For 11 crystals of space group I-4, the volume per atom and band gap were calculated with r2SCAN, using VASP 6.6.1. The results are given in the table below.

| crystal | volume per atom (Å³) | band gap (eV) |
|---|---|---|
| Ag2HgI4 | 38.095 | 1.6 |
| LaHf2TaO8 | 12.271 | 4.4 |
| Cd2GePbAs4 | 27.626 | 0.0 |
| HfCuAgHgS4 | 22.726 | 0.8 |
| NaAlAgBS4 | 19.197 | 2.8 |
| BaCaW2O8 | 15.005 | 4.7 |
| BaZrHfPbO6 | 14.319 | 3.8 |
| CdCu2SnS4 | 21.211 | 0.3 |
| SiSnPb2Sb4 | 28.350 | 0.0 |
| ZnIn2Se4 | 27.462 | 1.5 |
| ZnCdPb2As4 | 28.300 | 0.0 |

Averaged over the 3 crystals that contain oxygen, the band gap is 4.3 eV, compared with 0.9 eV for the rest. The band gap and the volume per atom mostly move in opposite directions. A crystal with a larger band gap usually has a smaller volume per atom.

Comparing Ag2HgI4 with Cd2GePbAs4 shows an exception. The band gap of Ag2HgI4 is larger (1.6 eV against 0.0 eV), while its volume per atom is larger (38.095 Å³ against 27.626 Å³). The same departure from the tendency is seen for ZnIn2Se4 relative to CdCu2SnS4. ZnIn2Se4 has a larger band gap, 1.5 eV as opposed to 0.3 eV. Its volume per atom is nevertheless larger, at 27.462 Å³ compared with 21.211 Å³ for CdCu2SnS4.